Calculations with WC in GPAW provide the band gaps of the 12 crystals that contain gallium shown in the table below. The structures used here are those obtained from a previous relaxation with PBEsol. It should be kept in mind that the mean atomic mass is determined by the formula, not by the calculations.

| crystal | mean atomic mass (u) | band gap (eV) |
|---|---|---|
| AlGa4Sb5 (I-4) | 91.47 | 0.30 |
| GaFe2 (P6/mmm) | 60.47 | 0.00 |
| AlGa3Sb2As2 (P3m1) | 78.69 | 0.00 |
| AlGa2InO6 (Cm) | 37.72 | 2.21 |
| Ga2CO (P3m1) | 41.86 | 0.00 |
| AlGa3P4 (P3m1) | 45.01 | 1.41 |
| Ga2InSb2As (I-4m2) | 95.45 | 0.00 |
| Al2GaAsP2 (I-4m2) | 43.43 | 1.39 |
| Al2GaP2N (I-4m2) | 33.27 | 0.39 |
| LiGaO2 (Pna2_1) | 27.17 | 3.33 |
| Li2Ga2SO3 (Pc) | 29.17 | 3.01 |
| GaMo2C (P6_3/mmc) | 68.41 | 0.00 |

The mean atomic mass and the band gap move in opposite directions in most cases, though not in every pair of crystals. AlGa4Sb5 departs from this tendency. Its mean atomic mass is higher than that of GaFe2 (91.47 u against 60.47 u), yet its band gap is larger (0.30 eV against 0.00 eV). Of the crystals in the table, 4 contain oxygen. Their mean band gap is 2.14 eV, while that of the remaining crystals is 0.44 eV.